Change in volume per atom, distance to the site's neighbours and density of states near the Fermi level of gallium-doped crystals that contain silver

Table 1 lists the change in volume per atom, distance to the site's neighbours and density of states near the Fermi level of 6 gallium-doped crystals that contain silver, calculated at the PBE level with VASP.

```
crystal   crystal structure                                                             defect  change in volume (%)  mean distance to neighbours (Å)  DOS within 0.4 eV of the Fermi level (states/eV per atom)
Al3CuAg2               P3m1                                         Ga-doped, cell of 24 atoms                   0.2                             2.86                                                      0.311
Al5CoAg2              P-3m1                                         Ga-doped, cell of 32 atoms                   0.2                             2.88                                                      0.441
Al2Cu2Ag                R3m                                         Ga-doped, cell of 35 atoms                   0.2                             2.79                                                      0.319
Al3Ag                P4/mmm  Ga-doped, −1% biaxial strain in the (001) plane, cell of 32 atoms                   0.1                             2.87                                                      0.322
LuAg              CsCl type                                         Ga-doped, cell of 32 atoms                  -0.1                             3.07                                                      0.608
AgSnSe2                R-3m                                         Ga-doped, cell of 28 atoms                  -1.7                             2.74                                                      0.273
```

Across the table, distance to the site's neighbours and density of states near the Fermi level broadly rise together. One departure from this trend involves Ga-doped Al3CuAg2 and Ga-doped Al2Cu2Ag: although the distance to the site's neighbours of Ga-doped Al3CuAg2 is larger (2.86 Å versus 2.79 Å), its density of states near the Fermi level, 0.311 states/eV per atom, is lower than that of Ga-doped Al2Cu2Ag, 0.319 states/eV per atom.